Calculated band gaps of crystals that contain lutetium

For this exercise, the band gaps of 10 crystals that contain lutetium were calculated with PBEsol, using GPAW, and collected in the table below. The structures used here had first been relaxed with a different method, PBE. Unlike the other columns, the mean atomic mass was not calculated but taken from the chemical formula. As is usual for PBEsol, the calculated band gaps were likely smaller than measured ones.

```
crystal       structure  mean atomic mass (u)  band gap (eV)
Lu2ScIn9          P-3m1                 119.0          0.000
LuHfNbAl           Pmm2                 118.3          0.000
Lu2Zn17            R-3m                  76.9          0.000
LuAl2       cubic Laves                  76.3          0.000
LuAlBi2O6        P4/mmm                  71.6          0.000
LaLuY2O6             Cm                  58.8          3.416
LuNbO4             Cmmm                  55.3          2.215
La2LuAl3O9         Cmmm                  45.2          3.223
LuYAl2O6          P-3m1                  41.4          3.356
LuYAl2O6             R3                  41.4          5.156
```

The table showed a tendency for the band gap to be smaller in crystals whose mean atomic mass was higher. One exception was LaLuY2O6. Its mean atomic mass of 58.8 u was higher than the 45.2 u of La2LuAl3O9, but its band gap of 3.416 eV was larger than the 3.223 eV of La2LuAl3O9.